The table below lists the formation energy, band gap and volume per atom of 6 crystals of space group R-3, calculated with PW91 in SIESTA 5.4.2.

| crystal | formation energy (eV/atom) | band gap (eV) | volume per atom (Å³) |
|---|---|---|---|
| Li2TaNbO6 | -2.74 | 2.7 | 10.918 |
| LiMnPO4 | -2.13 | 2.0 | 12.179 |
| LaMg2TaO6 | -3.09 | 4.2 | 13.232 |
| LaTaSn2O6 | -2.45 | 2.3 | 15.585 |
| LaTaPb2O6 | -2.49 | 2.7 | 15.880 |
| Ba2LaTaO6 | -3.34 | 3.6 | 16.436 |

In most cases, the crystal with the higher formation energy has the smaller band gap. Against the tendency, the band gap of LaMg2TaO6 is larger than that of Ba2LaTaO6 (4.2 eV against 3.6 eV), even though LaMg2TaO6 has the higher formation energy (-3.09 eV/atom against -3.34 eV/atom). The largest band gap belongs to LaMg2TaO6, at 4.2 eV. The smallest belongs to LiMnPO4, at 2.0 eV.

Band gaps calculated with PW91 are usually smaller than measured ones. These results say nothing about whether every crystal listed can actually be made. Some of them exist only on paper.